The table lists the volume per atom, elastic constant C44 and transverse speed of sound of 10 crystals that contain germanium, as calculated at the SevenNet-0+D3(BJ) level with SevenNet 0.13.0. The mean atomic mass was determined from the formula of each crystal, not from the calculations.

```
crystal        structure  mean atomic mass (u)  volume per atom (Å³)  C44 (GPa)  transverse speed of sound (km/s)
TiPdGe      half-Heusler                    76                17.001       16.9                               1.2
ZrPdGe      half-Heusler                    90                18.968       22.4                               1.5
ZnCdSiGeO6            R3                    37                10.354       26.8                               2.9
Cd2SiGeO6             R3                    42                11.037       30.7                               2.8
ZrHfTiGeO8           I-4                    43                10.620       50.4                               2.8
ZrHfGe2O8            I-4                    45                10.515       71.0                               3.4
Mg2HfGeO6             R3                    40                10.659       71.1                               3.5
Li8GeO6              R-3                    15                 7.938       79.9                               4.5
Mg2SiGeO6             R3                    25                 9.371       83.1                               4.8
Y4HfGe3O14          R-3m                    44                11.722      104.8                               3.8
```

Of all entries, Y4HfGe3O14 has the highest elastic constant C44 and TiPdGe the lowest, with 104.8 GPa and 16.9 GPa respectively. A tendency is observed for the elastic constant C44 to be higher where the transverse speed of sound is higher.

ZnCdSiGeO6 goes against this: its transverse speed of sound is higher than that of ZrHfTiGeO8 (2.9 km/s against 2.8 km/s), yet its elastic constant C44 is lower (26.8 GPa against 50.4 GPa). For the 4 entries that contain hafnium, the elastic constant C44 averages 74.3 GPa. The remaining entries average 43.3 GPa.

No conclusion on whether each of these crystals can be made is drawn from calculations of this kind. Some exist only on paper.